# Volume per atom and density in a set of crystals of three elements

To get a feel for how such data can be read, we start from a table of 12 crystals of three elements. Their volume per atom and density were calculated with LDA in GPAW. The mean atomic mass in the table is not a result of the calculations. It follows directly from the chemical formula.

```
crystal	structure	volume per atom (Å³)	density (g/cm³)	mean atomic mass (u)
YH3O3	P6_3/m	8.01	4.143	20
TaAlO4	P-4m2	9.48	7.936	45
Mn3GaC	Pm-3m	10.36	7.901	49
TiSiGe	Fdd2	14.32	5.742	50
YNbC2	R-3m	12.56	6.801	51
TiNiCu	I4mm	12.05	7.814	57
Ga3AlAs4	Cc	22.33	4.981	67
LiAg2Sn	Heusler	16.89	8.391	85
AlCuIr	half-Heusler	14.53	10.773	94
YAgTe2	I-42d	34.13	5.497	113
Pb4SeS3	Pm-3m	25.47	8.182	125
HfPt2Sn	Heusler	17.32	16.473	172
```

As a rule of thumb for this table, a higher mean atomic mass mostly comes with a larger volume per atom, even if not every pair of crystals follows it. We should not expect the rule to hold for every pair. For TiNiCu and TiSiGe, the mean atomic mass values are 57 u and 50 u, so TiNiCu has the higher one, but the volume per atom values are 12.05 Å³ and 14.32 Å³, and the volume per atom of TiNiCu is smaller. Reading down the column, we find that the volume per atom is largest for YAgTe2, at 34.13 Å³, and smallest for YH3O3, at 8.01 Å³.